**Calculated minimum direct gap and effective hole mass for crystals of three elements**

For 14 crystals of three elements, we calculated the minimum direct gap and effective hole mass with GLLB-SC, running GPAW 26.7.0. Here is what came out. All geometries come from an earlier relaxation with LDA. The mean atomic mass is not a calculated result. It follows directly from the formula.

\begin{tabular}{lrrr}
\hline
crystal & mean atomic mass (u) & minimum direct gap (eV) & hole mass (mₑ) \\
\hline
CdHg5Te6 (C2) & 157 & 0.8 & 0.86 \\
Zn3TeS2 (P3m1) & 65 & 1.0 & 0.29 \\
HfPtGe (half-Heusler) & 149 & 1.9 & 0.32 \\
LiBeAs (P4/nmm) & 30 & 2.2 & 0.32 \\
ZrPtGe (half-Heusler) & 120 & 2.3 & 0.37 \\
HfSiC2 (P3m1) & 58 & 2.5 & 1.14 \\
TiPbO4 (Cmmm) & 53 & 2.6 & 1.79 \\
BaCa2Sb2 (P-3m1) & 92 & 2.7 & 0.56 \\
Ca4P2O (I4/mmm) & 34 & 3.0 & 0.62 \\
MgZnSe2 (R3m) & 62 & 3.1 & 0.39 \\
SnPbO3 (Amm2) & 75 & 4.7 & 1.02 \\
ZrSi5N8 (I-4) & 25 & 5.8 & 2.41 \\
HfSi5N8 (I-4) & 31 & 5.9 & 2.21 \\
Si2N2O (Cmc2\_1) & 20 & 8.2 & 2.67 \\
\hline
\end{tabular}

Where the minimum direct gap is larger, the effective hole mass is usually larger too. Compare ZrPtGe with CdHg5Te6. The minimum direct gap is larger for ZrPtGe (2.3 eV against 0.8 eV), but the effective hole mass of ZrPtGe is smaller (0.37 mₑ against 0.86 mₑ). Of the crystals in the table, Si2N2O has the largest effective hole mass, at 2.67 mₑ, and Zn3TeS2 the smallest, at 0.29 mₑ. The mean effective hole mass is 2.43 mₑ among the 3 crystals that contain nitrogen and 0.70 mₑ among those that don't.